Table of volume per atom and bulk modulus, calculated with PET-OMat-S in UPET, covering 10 crystals that contain nickel.

| crystal | volume per atom (Å³) | bulk modulus (GPa) |
|---|---|---|
| Fe2Ni3 (Immm) | 11.140 | 182.96 |
| MnFe2Ni4Pd (Pmmm) | 12.085 | 157.99 |
| Ni2CuSn (Pm-3m) | 13.428 | 142.09 |
| HfCoNiSi2 (F222) | 13.440 | 178.53 |
| TiNiPt (Imm2) | 13.983 | 188.44 |
| TiNiIr2Si4 (Pm) | 14.131 | 136.89 |
| MnAlInNi (P4/mmm) | 14.408 | 107.83 |
| Ni3Pd3Sn2 (Pm) | 14.780 | 153.68 |
| In5Ni2Ag2Bi (P3m1) | 21.785 | 60.80 |
| NiAuSn6Bi2 (P2) | 26.029 | 48.20 |

Range of volume per atom: from 11.140 Å³ for Fe2Ni3 up to 26.029 Å³ for NiAuSn6Bi2. Most crystals with a higher bulk modulus have a smaller volume per atom, but the trend is not strict. Compare TiNiPt with MnFe2Ni4Pd: TiNiPt has the higher bulk modulus (188.44 GPa against 157.99 GPa) but the larger volume per atom (13.983 Å³ against 12.085 Å³).